## Films with (10-10) faces that contain tin and their calculated minimum direct gap and electron affinity

HSE06 calculations with VASP were performed for 6 films with (10-10) faces that contain tin, and the resulting minimum direct gap and electron affinity are given in the table. Prior to these calculations, all structures were relaxed with PBEsol.

```
crystal	crystal structure	film	minimum direct gap (eV)	electron affinity (eV)
SnPb2Te2Se(10-10)	P-3m1	7.7 Å	1.116	4.1
Sn3Se2S(10-10)	P-3m1	7.2 Å	1.267	4.1
Sn3N4(10-10)	P6_3/m	7.6 Å	0.875	6.0
Sn3Te2Se(10-10)	P-3m1	7.6 Å	0.952	4.3
Ge3Sn(10-10)	P-3m1	7.2 Å, H-capped	1.328	3.5
SnC(10-10)	wurtzite	12.3 Å, H-capped	2.628	2.3
```

The largest electron affinity is found for Sn3N4(10-10) (6.0 eV), the smallest for SnC(10-10) (2.3 eV). In most cases, the electron affinity is smaller where the minimum direct gap is larger.